## Density, volume per atom, band gap and lattice parameter c across a set of crystals of space group R-3m that contain oxygen

For 9 crystals of space group R-3m that contain oxygen, the table gives the density, volume per atom, band gap and lattice parameter c obtained from optB88-vdW calculations in CP2K 2026.2.

| crystal | density (g/cm³) | volume per atom (Å³) | band gap (eV) | c (Å) |
|---|---|---|---|---|
| HfSnO4 | 9.0 | 11.2 | 1.9 | 18.5236 |
| ZrHfO4 | 8.5 | 10.9 | 3.5 | 17.5720 |
| InAgO2 | 6.8 | 15.4 | 0.2 | 19.2284 |
| CoPtO2 | 11.3 | 10.6 | 0.0 | 17.9579 |
| ScAgO2 | 5.5 | 14.0 | 2.1 | 18.8149 |
| AgBiO2 | 7.5 | 19.3 | 0.9 | 19.3781 |
| CoPdO2 | 7.8 | 10.6 | 0.0 | 17.9537 |
| YCuO2 | 4.9 | 15.6 | 2.6 | 17.2381 |
| RbLaO2 | 5.3 | 19.9 | 3.4 | 19.6222 |

Of all entries, CoPtO2 shows the highest density and YCuO2 the lowest, with 11.3 g/cm³ and 4.9 g/cm³ respectively. In general, a larger volume per atom goes with a lower density in this table. An exception is HfSnO4 against CoPdO2: HfSnO4 has the larger volume per atom of the two (11.2 Å³ against 10.6 Å³), yet its density of 9.0 g/cm³ is higher than that of CoPdO2 (7.8 g/cm³). Although HfSnO4 has the larger volume per atom, it is the denser of the two because its atoms are heavier on average, at 60 u against 49 u for CoPdO2.